The rows hold 16 crystals that contain zirconium. Their formation energy and mean nearest-neighbour distance are calculated values, obtained with MACE-MPA-0+D3(BJ) in MACE 0.3.16. Mean atomic mass comes from the formula alone, not from the calculations.

| crystal | structure | mean atomic mass (u) | formation energy (eV/atom) | mean nearest-neighbour distance (Å) |
|---|---|---|---|---|
| ZrHfTiSiO8 | I-4 | 39.5 | −3.3871 | 1.8248 |
| Ca2ZrSnO6 | R3m | 38.6 | −2.8801 | 2.1037 |
| ZrHfSe4 | I-4m2 | 97.6 | −1.1870 | 2.6365 |
| Zr3Si3N8 | R3 | 33.6 | −1.1703 | 1.8070 |
| ZrTiO4 | R-3m | 33.8 | −3.2420 | 2.1024 |
| ZrSiO4 | P4/nbm | 30.6 | −3.2158 | 1.7663 |
| ZrGeO4 | P2_1/c | 38.0 | −2.6382 | 1.9366 |
| Sr2ZrTiO6 | P4mm | 41.0 | −3.4032 | 2.0851 |
| ZrSnO4 | Pmm2 | 45.7 | −2.6981 | 2.0919 |
| ZrHfO4 | I4_1/amd | 55.6 | −3.6363 | 2.1960 |
| ZrHfSi2O8 | Cmm2 | 37.8 | −3.1354 | 1.8398 |
| CeZrS2O2 | R3m | 54.6 | −2.6255 | 2.3639 |
| Zr3HfO8 | Cm | 48.3 | −3.5431 | 2.0154 |
| Sr4ZrHf2TiO12 | P4/m | 51.9 | −3.5296 | 2.1459 |
| BaZrHfSnO6 | Fmm2 | 62.2 | −3.1107 | 2.1714 |
| PbZrO3 | Amm2 | 69.3 | −2.6367 | 2.1162 |

Mean nearest-neighbour distance and mean atomic mass go together, as a rule. A larger mean nearest-neighbour distance mostly comes with a higher mean atomic mass. Compare Ca2ZrSnO6 with Zr3HfO8. The mean nearest-neighbour distance is 2.1037 Å for Ca2ZrSnO6 and 2.0154 Å for Zr3HfO8. The mean atomic mass is 38.6 u and 48.3 u. So Ca2ZrSnO6 has the larger mean nearest-neighbour distance and yet the lower mean atomic mass. The mean nearest-neighbour distance of ZrHfSe4 is the largest here, at 2.6365 Å. That of ZrSiO4 is the smallest, at 1.7663 Å.